Below are band gap and effective electron mass for 7 crystals that contain indium. They come from calculations with PBEsol, carried out in GPAW 26.7.0 with local orbitals. The crystal structures had been relaxed with PBE before these calculations. The mean atomic mass is fixed by the formula and is not an output of the calculations.

| crystal | band gap (eV) | mean atomic mass (u) | electron mass (mₑ) |
|---|---|---|---|
| ScIn3O6 (R3) | 1.9 | 48.54 | 0.249 |
| InTlBi2F8 (Cm) | 3.2 | 74.10 | 0.832 |
| AlGaInP3 (P3m1) | 0.9 | 50.74 | 0.103 |
| CsInI2 (P-3m1) | 2.3 | 125.38 | 0.391 |
| InBiF4 (P2_1) | 3.0 | 66.63 | 0.822 |
| InTlTe2 (I4/mcm) | 0.5 | 143.60 | 0.167 |
| AlIn3O6 (R3) | 1.4 | 46.74 | 0.182 |

In most pairs of crystals, the one with the larger band gap also has the larger effective electron mass. The tendency does not hold for AlGaInP3 and InTlTe2. Although AlGaInP3 has the larger band gap, 0.9 eV compared with 0.5 eV, its effective electron mass of 0.103 mₑ is smaller than the 0.167 mₑ of InTlTe2. InTlBi2F8 has the largest effective electron mass here, at 0.832 mₑ, and AlGaInP3 the smallest, at 0.103 mₑ.